### Crystals of space group C2/m that contain oxygen: density, volume per atom and band gap

Each row of the table is one of 10 crystals of space group C2/m that contain oxygen, and the columns give the density, volume per atom and band gap. All values come from calculations with r2SCAN, run in GPAW.

```
crystal     density (g/cm³)  volume per atom (Å³)  band gap (eV)
SiGe3O8                5.78                 8.957            3.1
ZrSi3O8                4.68                 8.975            3.7
WCO                   12.45                 9.420            0.0
Co3PdPt2O6            10.34                10.296            0.0
Ti3WO8                 5.87                10.733            0.0
Na2CO3                 2.60                11.278            4.8
MgZn2SnO4              5.96                11.756            1.1
In3WMo2O12             7.00                12.028            0.3
NaTi2BiO6              4.59                15.320            3.1
BaBiO3                 7.88                16.618            0.3
```

Among the crystals, 3 contain tungsten. Their mean band gap is 0.1 eV, compared with 2.3 eV for the others. Looking at the band gap and the density side by side, one tends to fall as the other rises. Compare BaBiO3 with Ti3WO8. Although BaBiO3 has the larger band gap (0.3 eV, against 0.0 eV for Ti3WO8), its density of 7.88 g/cm³ is higher than the 5.87 g/cm³ of Ti3WO8.